Calculated maximum gap near the Fermi level and maximum atomic spin moment of magnesium vacancies in crystals that contain oxygen

The table below gives the maximum gap near the Fermi level and maximum atomic spin moment of 7 magnesium vacancies in crystals that contain oxygen, all calculated with LDA in CP2K 2026.2. Before these calculations, the structures were relaxed with PBE.

```
crystal    crystal structure                                      defect  max. gap near the Fermi level (eV)  max. spin moment of an atom (μB)
Mg2ZnO3                P-3m1                Mg vacancy, cell of 23 atoms                                 2.6                              0.31
MgGa2O4               spinel                Mg vacancy, cell of 27 atoms                                 2.4                              0.50
Mg2SiO4               spinel                Mg vacancy, cell of 55 atoms                                 4.5                              0.24
MgNiO2                  R-3m                Mg vacancy, cell of 27 atoms                                 0.4                              1.48
Mg4ZnO5                 R-3m  Mg vacancy (site 1 of 2), cell of 39 atoms                                 3.1                              0.00
Mg3ZnO4                 R-3m  Mg vacancy (site 2 of 2), cell of 31 atoms                                 3.0                              0.00
MgTi2MnO6                 R3                Mg vacancy, cell of 39 atoms                                 0.9                              4.51
```

Of the crystals listed, the Mg vacancy in Mg2SiO4 has the largest maximum gap near the Fermi level, at 4.5 eV, and the Mg vacancy in MgNiO2 the smallest, at 0.4 eV. A larger maximum atomic spin moment generally goes with a smaller maximum gap near the Fermi level in this table, with some exceptions. The tendency does not hold for the Mg vacancy in Mg2SiO4 and the Mg vacancy in Mg3ZnO4. With a maximum atomic spin moment of 0.24 μB, the Mg vacancy in Mg2SiO4 exceeds the Mg vacancy in Mg3ZnO4 (0.00 μB), while its maximum gap near the Fermi level of 4.5 eV is larger than the 3.0 eV of the Mg vacancy in Mg3ZnO4.